# Calculated minimum direct gap and density for crystals of space group Cm that contain phosphorus

I ran PBEsol calculations in VASP on 11 crystals of space group Cm that contain phosphorus to get their minimum direct gap and density. The table gives the results.

```
crystal,minimum direct gap (eV),density (g/cm³)
In5AsP4,0.3,4.9
Ga5AsP4,1.5,4.4
B3AsP2,1.2,3.8
Al5GaAs5P,1.6,3.8
Al5AsP4,1.7,2.6
AlGa3AsP3,1.5,4.0
Ga6SbAs2P3,0.3,4.9
Al4In2As5P,1.2,4.3
Al4SbP3,0.6,3.0
Ga4In2AsP5,0.5,4.6
Al4Ga2As5P,1.0,4.0
```

Crystals with a larger minimum direct gap mostly have a lower density, though not without exceptions. Ga5AsP4 does not fit this: its minimum direct gap is larger than that of Al4SbP3 (1.5 eV against 0.6 eV), yet its density is higher (4.4 g/cm³ against 3.0 g/cm³). Averaged over the 3 crystals that contain indium, the minimum direct gap is 0.7 eV. For the rest it is 1.2 eV. I find the minimum direct gap decreasing at every step of the series Al5AsP4 1.7 eV, Ga5AsP4 1.5 eV, In5AsP4 0.3 eV.